Using GPAW 26.7.0 at the PBEsol level, we calculated the maximum atomic spin moment and density of states near the Fermi level of 9 chromium-doped crystals. The results are tabulated below.

```
crystal	crystal structure	defect	max. spin moment of an atom (μB)	DOS within 0.4 eV of the Fermi level (states/eV per atom)
HfNb3C4	R-3m	Cr-doped, cell of 32 atoms	1.57	0.35
TiIrO4	P-42_1m	Cr-doped, cell of 24 atoms	1.92	0.40
ZnCoO2	R-3m	Cr-doped, cell of 28 atoms	2.65	0.47
Co2NiS4	spinel	Cr-doped, cell of 28 atoms	1.92	0.52
WSiC2	P3m1	Cr-doped, cell of 32 atoms	0.91	0.35
FeCoB2	Amm2	Cr-doped, cell of 24 atoms	0.89	0.76
MoB2	P6/mmm	Cr-doped, cell of 24 atoms	1.37	0.52
Li2Fe2AsP	P4mm	Cr-doped, cell of 24 atoms	1.10	0.58
MnGaCo2	Heusler	Cr-doped, cell of 32 atoms	2.61	0.75
```

For Cr-doped ZnCoO2, the maximum atomic spin moment is 2.65 μB and the density of states near the Fermi level 0.47 states/eV per atom. For Cr-doped MnGaCo2, the figures are 2.61 μB and 0.75 states/eV per atom, so a similar maximum atomic spin moment comes with a clearly different density of states near the Fermi level. Sorting by maximum atomic spin moment does not bring the density of states near the Fermi level into any recognisable order. The 4 crystals that contain cobalt have a mean density of states near the Fermi level of 0.62 states/eV per atom, compared with 0.44 states/eV per atom for the rest.